The rows hold 11 crystals that contain gallium. Their volume per atom and density are calculated values, obtained with r2SCAN in VASP 6.6.1. The mean atomic mass was not computed. It is read off the chemical formula.

```
crystal      structure  volume per atom (Å³)  mean atomic mass (u)  density (g/cm³)
Ga4SbAsP2        P-42m                22.854                  67.2             4.88
CaLi3GaTe4       P-43m                29.880                  71.2             3.96
Sr3Ga2Se6       I4/mmm                27.653                  79.6             4.78
BaGaSn4           P3m1                29.058                 113.6             6.49
Ga2InBAs4           Pm                21.662                  70.6             5.41
GaSnBr5           Immm                33.372                  84.0             4.18
Y4AlGaSb6           Pm                30.292                  98.6             5.40
GaCuSn2O6           R3                11.358                  46.7             6.82
AlGa2Co3        I4/mmm                11.398                  57.2             8.33
Ga3CuAs2Te2      P-4m2                24.976                  84.7             5.63
BaLi3GaTe4       P-43m                33.535                  82.0             4.06
```

At the top for density stands AlGa2Co3, with 8.33 g/cm³. At the bottom stands CaLi3GaTe4, with 3.96 g/cm³. Where the density is higher, the volume per atom is mostly smaller. BaGaSn4 and Ga4SbAsP2 go against this. BaGaSn4 has the higher density (6.49 g/cm³ against 4.88 g/cm³) but the larger volume per atom (29.058 Å³ against 22.854 Å³). Larger volume per atom, yet higher density: this holds for BaGaSn4 compared with Ga4SbAsP2 because its atoms are heavier, 113.6 u against 67.2 u. Density is mass per atom over volume per atom. A further exception: GaSnBr5 has a higher density than CaLi3GaTe4 (4.18 g/cm³ vs. 3.96 g/cm³), but its volume per atom is larger (33.372 Å³ vs. 29.880 Å³). GaSnBr5 has more room per atom than CaLi3GaTe4 and is still denser. The heavier atoms of GaSnBr5 account for this: a mean mass of 84.0 u against 71.2 u. Averaged over the 3 crystals that contain tellurium, the density is 4.55 g/cm³. Over all other crystals it is 5.79 g/cm³. A calculation like this says nothing about synthesis. Some of these crystals exist only on paper.